The table below lists the band gaps of 11 crystals that contain aluminium, as calculated with PBEsol in GPAW. The atomic positions and cell shapes had been optimized beforehand with PBE. Unlike the other columns, the mean atomic mass is determined by the formula alone and was not calculated.

| crystal | band gap (eV) | mean atomic mass (u) |
|---|---|---|
| Al2GaSb3 (P3m1) | 0.4 | 81 |
| AlGa3AsP3 (Amm2) | 1.2 | 50 |
| AlCu (WC type) | 0.0 | 45 |
| AlGa2P3 (R3) | 1.4 | 43 |
| Sc2AlInO6 (R3) | 3.7 | 33 |
| GaAlN2 (R-3m) | 2.1 | 31 |
| NbAlO4 (C2/m) | 3.5 | 31 |
| Al2Ga2SiO8 (Cm) | 3.1 | 27 |
| GaAl3N4 (Pm) | 3.4 | 26 |
| ScAlO3 (C2/m) | 4.0 | 24 |
| Sc3Al2BN6 (P3m1) | 2.6 | 24 |

Among the crystals in the table, ScAlO3 has the largest band gap, at 4.0 eV, while AlCu has the smallest, at 0.0 eV. A larger band gap is usually accompanied by a lower mean atomic mass in this table. Not every crystal fits. Sc2AlInO6 has a larger band gap than Sc3Al2BN6 (3.7 eV against 2.6 eV), but a higher mean atomic mass (33 u against 24 u). Averaged over the 4 crystals that contain oxygen, the band gap is 3.6 eV. For the remaining crystals the average is 1.6 eV.

With PBEsol, band gaps typically come out smaller than measured.